We report the minimum optical phonon frequency and basal-plane product of resistivity and mean free path of 10 crystals that contain carbon, calculated at the PBEsol level with the unnamed code.

| crystal | min. optical phonon at Γ (cm⁻¹) | basal-plane product of resistivity and mean free path (×10⁻¹⁶ Ω m²) |
|---|---|---|
| TaMo2C2N (P-3m1) | 94.72 | 6.229 |
| TaVC2 (R3m) | 118.28 | 10.327 |
| TaMoC2 (R3m) | 94.57 | 10.515 |
| Zr2VCN2 (P3m1) | 140.91 | 11.455 |
| Ta2C (R-3m) | 135.82 | 11.924 |
| Hf3C2N (I4/mmm) | 135.94 | 12.977 |
| TaNbC2 (P-3m1) | 81.89 | 13.214 |
| WMoSiC (P3m1) | 168.98 | 19.031 |
| HfTaVC2 (R3m) | 84.98 | 19.413 |
| MoSi2C3 (P3m1) | 119.54 | 20.570 |

WMoSiC shows the highest minimum optical phonon frequency in the table, at 168.98 cm⁻¹, while TaNbC2 shows the lowest, at 81.89 cm⁻¹. In this table, the basal-plane product of resistivity and mean free path and the minimum optical phonon frequency show no clear relation.